We look at 8 point defects in crystals that contain lanthanum. The table gives their density of states near the Fermi level, change in volume per atom and distance to the site's neighbours. The values were calculated in the unnamed code with PBE.

```
crystal,crystal structure,defect,DOS within 0.4 eV of the Fermi level (states/eV per atom),change in volume (%),mean distance to neighbours (Å)
La2Au5Pd5,P-3m1,"Zr-doped, cell of 36 atoms",0.427,-1.3,3.4777
La4BiSb,I4mm,"Si-doped, cell of 30 atoms",1.216,-0.9,3.2769
La5Sb3,P6_3/mcm,"Zr-doped, cell of 32 atoms",1.011,-1.8,3.2670
LaZn,CsCl type,"Gd-doped, cell of 32 atoms",1.040,-0.7,3.1980
LaTe,rock salt,"Hf-doped, cell of 32 atoms",0.767,-1.9,3.0445
LaAl3Ag,I4mm,"Si-doped, cell of 45 atoms",0.318,-0.5,2.6274
LaCu2Si2,I4/mmm,"Zn-doped, cell of 25 atoms",0.249,0.7,2.5020
La2CuO4,Cmce,6.25% N,0.224,-0.7,1.8950
```

The density of states near the Fermi level ranges from 0.224 states/eV per atom for La2CuO4 with 6.25% N to 1.216 states/eV per atom for Si-doped La4BiSb. Sort the crystals by density of states near the Fermi level. The distance to the site's neighbours then mostly grows as well. So a higher density of states near the Fermi level tends to mean a larger distance to the site's neighbours. Compare Gd-doped LaZn and Zr-doped La2Au5Pd5. The density of states near the Fermi level is higher for Gd-doped LaZn, 1.040 states/eV per atom against 0.427 states/eV per atom. Still, the distance to the site's neighbours of Gd-doped LaZn is smaller, 3.1980 Å against 3.4777 Å.